Distance to the site's neighbours, maximum gap near the Fermi level and change in volume per atom, computed for point defects in crystals that contain molybdenum

The following table gives distance to the site's neighbours, maximum gap near the Fermi level and change in volume per atom for 6 point defects in crystals that contain molybdenum, as calculated by the unnamed code at the r2SCAN level.

```
crystal    crystal structure                      defect  mean distance to neighbours (Å)  max. gap near the Fermi level (eV)  change in volume (%)
CuMoO4                   P-1   F-doped, cell of 24 atoms                           2.0240                                0.25                 -1.10
WMoO6                 P4/nmm   F-doped, cell of 32 atoms                           1.9697                                0.48                 -1.07
SrMoO4                I4_1/a   K-doped, cell of 48 atoms                           2.7019                                4.11                  1.04
CaMoO4                I4_1/a  Se-doped, cell of 24 atoms                           2.2871                                2.22                  8.93
MoBi6O12                 R-3                     8.33% S                           2.6767                                1.95                  8.95
CaMo2PbO8                I-4                    12.5% Cl                           2.4377                                1.88                 11.92
```

In most cases, the larger the maximum gap near the Fermi level, the larger the distance to the site's neighbours. The tendency does not hold for F-doped WMoO6 compared with F-doped CuMoO4. Although F-doped WMoO6 has the larger maximum gap near the Fermi level (0.48 eV, against 0.25 eV for F-doped CuMoO4), its distance to the site's neighbours of 1.9697 Å is smaller than the 2.0240 Å of F-doped CuMoO4. Distance to the site's neighbours: maximum 2.7019 Å for K-doped SrMoO4, minimum 1.9697 Å for F-doped WMoO6.